# Calculated density and lattice parameter a for crystals of space group I-42m that contain nitrogen

For 10 crystals of space group I-42m that contain nitrogen, the density and lattice parameter a were calculated with PET-OMAD-S using UPET, and the results are collected in the table. The mean atomic mass was taken from the chemical formula and was not calculated.

<table>
<tr><th>crystal</th><th>density (g/cm³)</th><th>a (Å)</th><th>mean atomic mass (u)</th></tr>
<tr><td>GaAl3N4</td><td>4.0</td><td>4.41</td><td>25.8</td></tr>
<tr><td>Al4AsPN2</td><td>3.3</td><td>4.95</td><td>30.2</td></tr>
<tr><td>MgGa2SiN4</td><td>4.7</td><td>4.55</td><td>31.0</td></tr>
<tr><td>Ga3AlN4</td><td>5.4</td><td>4.47</td><td>36.5</td></tr>
<tr><td>Al4As3N</td><td>3.8</td><td>5.35</td><td>43.3</td></tr>
<tr><td>Ga4AsPN2</td><td>5.4</td><td>5.02</td><td>51.6</td></tr>
<tr><td>Ga4SbPN2</td><td>5.6</td><td>5.11</td><td>57.5</td></tr>
<tr><td>Al4Ga4Sb6PN</td><td>4.9</td><td>5.81</td><td>72.6</td></tr>
<tr><td>In4AsPN2</td><td>6.0</td><td>5.47</td><td>74.1</td></tr>
<tr><td>CsRbHf2Cu2N4</td><td>6.8</td><td>5.28</td><td>75.8</td></tr>
</table>

Crystals with a higher mean atomic mass mostly had a higher density as well. Comparing Al4As3N with MgGa2SiN4 went against the tendency: the mean atomic mass of Al4As3N was higher (43.3 u against 31.0 u), yet its density was lower (3.8 g/cm³ against 4.7 g/cm³).

Although the atoms of Al4As3N were heavier, it was the less dense of the two because they took up more room, with a volume per atom of 18.881 Å³ against 10.999 Å³ for MgGa2SiN4. The highest density in the table was found for CsRbHf2Cu2N4 (6.8 g/cm³), the lowest density for Al4AsPN2 (3.3 g/cm³). We compared the 5 crystals that contain aluminium with the rest: their mean density was 4.3 g/cm³, compared with 5.7 g/cm³ for the others.